## Results for crystals that contain bismuth: elastic constant C13 and Debye temperature

For this sheet I ran MACE-MPA-0 calculations in MACE 0.3.16 on 7 crystals that contain bismuth. The table gives the resulting elastic constant C13 and Debye temperature.

| crystal | C13 (GPa) | elastic Debye temperature (K) |
|---|---|---|
| ZnSiBi2 (P4/mmm) | 47.00 | 101 |
| SrCa2BiP (P4/mmm) | 7.89 | 144 |
| Ba4NaBi3O (I4/mcm) | 17.95 | 155 |
| GaIn2Bi2P (I-4m2) | 38.87 | 160 |
| Ni2SnBi (P-6m2) | 61.22 | 259 |
| In3BiO6 (R3) | 90.98 | 355 |
| Na2NbBiO6 (R-3) | 77.42 | 418 |

In most cases, the crystal with the higher elastic constant C13 also has the higher Debye temperature. Not every pair follows this. For ZnSiBi2 the elastic constant C13 is 47.00 GPa and for Ba4NaBi3O it is 17.95 GPa, so ZnSiBi2 has the higher elastic constant C13, yet the Debye temperature of ZnSiBi2, 101 K, is lower than that of Ba4NaBi3O, 155 K.